Here are 8 sheets that contain hafnium together with their work function and density of states near the Fermi level. These values are calculated, not measured: the method is LDA, and the program is GPAW 26.7.0. A relaxation with PBE provided the crystal structures for these calculations.

```
crystal,work function (eV),DOS within 0.2 eV of the Fermi level (states/eV per atom)
HfSnSe3S,6.1,0.211
HfVS4,6.0,0.552
Hf2VSe2S4,5.9,0.506
ZrHfVSe6,5.8,0.543
HfVSe3S,5.7,0.552
ZrHfMoSe6,5.5,0.548
ZrHfNbSe6,5.4,0.506
ZrHfBi2Br2,4.5,0.512
```

The density of states near the Fermi level and the work function do not seem to follow each other here in any clear way.